The table lists the density and mean nearest-neighbour distance of 20 crystals that contain silicon, calculated with PBE in the unnamed code. We take the mean atomic mass from the chemical formula. No calculation is needed for it.

| crystal | density (g/cm³) | mean nearest-neighbour distance (Å) | mean atomic mass (u) |
|---|---|---|---|
| HfCoSi2 (Pmmm) | 8.6 | 2.684 | 73.40 |
| Hf2Si2PCl (P4mm) | 7.7 | 2.638 | 79.93 |
| WSi2 (P6/mmm) | 9.4 | 2.536 | 80.00 |
| SiGe7 (R3) | 5.2 | 2.458 | 67.06 |
| MnCo2Si (Heusler) | 7.5 | 2.437 | 50.22 |
| Si3Ge4Sn (Fmm2) | 4.3 | 2.436 | 61.69 |
| SiGe (R3m) | 3.8 | 2.421 | 50.36 |
| CoPt3Si3Ge (Pm) | 11.3 | 2.402 | 100.13 |
| Si5Ge (Amm2) | 2.8 | 2.371 | 35.51 |
| Ni3RuSi8 (Pm-3m) | 5.0 | 2.370 | 41.82 |
| Co2PdPtSi3Ge (Pm) | 8.7 | 2.350 | 72.03 |
| Co2Ni2SiGe (Pm) | 8.2 | 2.338 | 55.99 |
| NiSi2 (I4/mmm) | 4.9 | 2.335 | 38.29 |
| Si4Ge4PbC (Imm2) | 4.9 | 2.334 | 62.21 |
| TiCo4Ni3Si4 (Pm) | 7.0 | 2.329 | 47.67 |
| Si3SnSe7S (P1) | 3.8 | 2.290 | 65.65 |
| Si3Ge2Sn2C3 (R3m) | 4.9 | 2.107 | 50.30 |
| Zr2Si3C5 (P3m1) | 4.2 | 1.971 | 32.68 |
| WSi3O8 (Pmm2) | 6.1 | 1.810 | 33.01 |
| TiSiO4 (P4_122) | 1.9 | 1.686 | 23.32 |

Crystals with a higher mean atomic mass mostly have a larger mean nearest-neighbour distance as well. The tendency does not hold for Si3SnSe7S and Si5Ge. Although Si3SnSe7S has a higher mean atomic mass (65.65 u against 35.51 u), its mean nearest-neighbour distance is smaller than that of Si5Ge (2.290 Å against 2.371 Å). The mean nearest-neighbour distance ranges from 1.686 Å for TiSiO4 to 2.684 Å for HfCoSi2.